# Calculated ionisation energy, electron affinity and minimum direct gap of films with (110) faces

Calculations with PBE+D3(BJ) in GPAW provide the ionisation energy, electron affinity and minimum direct gap of the 9 films with (110) faces shown in the table below. The geometries were not optimised in this step, having previously been relaxed with PBEsol.

```
crystal       crystal structure    film  ionisation energy (eV)  electron affinity (eV)  minimum direct gap (eV)
InCuSe2(110)              I-42d  12.2 Å                   4.942                    4.46                     0.48
AlP(110)            zinc blende   5.8 Å                   5.576                    5.19                     0.55
KF(110)               rock salt  11.3 Å                   5.601                    0.90                     4.70
GaSb(110)           zinc blende   8.6 Å                   4.518                    3.97                     1.02
Zn2GeO4(110)              I-42d  12.6 Å                   7.472                    5.41                     2.18
SiO2(110)                rutile   5.9 Å                   8.101                    3.88                     4.23
ZnS(110)            zinc blende   9.5 Å                   6.054                    3.54                     2.51
Ga2AsP(110)               I-42d  17.7 Å                   5.020                    4.03                     1.27
AlN(110)              rock salt   7.2 Å                   4.488                    3.71                     0.77
```

The minimum direct gap is largest for KF(110), at 4.70 eV, and smallest for InCuSe2(110), at 0.48 eV. As a rule, though with some exceptions, the crystals with a larger minimum direct gap are also those with a higher ionisation energy. One departure concerns KF(110) and Zn2GeO4(110). With a minimum direct gap of 4.70 eV, KF(110) exceeds Zn2GeO4(110) (2.18 eV), while its ionisation energy, at 5.601 eV, is lower than that of Zn2GeO4(110), at 7.472 eV.